Below are Fermi velocity and density of states near the Fermi level for 11 crystals that contain palladium, as obtained from calculations with revPBE in FLEUR. Relaxation of the structures had been done separately with PBEsol. Mean atomic mass is given for reference and is fixed by the formula of each crystal.

\begin{tabular}{lrrr}
\hline
crystal & mean atomic mass (u) & mean Fermi velocity (×10⁵ m/s) & DOS within 0.2 eV of the Fermi level (states/eV per atom) \\
\hline
MnFeCoPd (Pmmm) & 69 & 2.6 & 1.544 \\
Ti2ZnPd (P4/mmm) & 67 & 2.7 & 1.043 \\
FeCoCuPd (Pmmm) & 71 & 3.1 & 0.778 \\
FeCoPdIr (Pmmm) & 103 & 3.1 & 1.085 \\
CoPd (WC type) & 83 & 3.5 & 0.987 \\
PdRh (P4/mmm) & 105 & 3.5 & 1.750 \\
FePd (R-3m) & 81 & 4.0 & 0.821 \\
Ti2Pd (I4/mmm) & 67 & 4.2 & 0.618 \\
PdPtTe2 (P-3m1) & 139 & 5.7 & 0.505 \\
PdPtSi (I-4m2) & 110 & 6.9 & 0.423 \\
MgPd (CsCl type) & 65 & 7.9 & 0.446 \\
\hline
\end{tabular}

Where the density of states near the Fermi level is higher, the Fermi velocity is usually lower. Compared with Ti2ZnPd, PdRh has a higher density of states near the Fermi level (1.750 states/eV per atom against 1.043 states/eV per atom) but a higher Fermi velocity (3.5 ×10⁵ m/s against 2.7 ×10⁵ m/s), contrary to the tendency.

Likewise, CoPd has a higher density of states near the Fermi level than FeCoCuPd (0.987 states/eV per atom against 0.778 states/eV per atom) and yet a Fermi velocity that is higher (3.5 ×10⁵ m/s against 3.1 ×10⁵ m/s). Of all entries, PdRh shows the highest density of states near the Fermi level (1.750 states/eV per atom) and PdPtSi the lowest (0.423 states/eV per atom).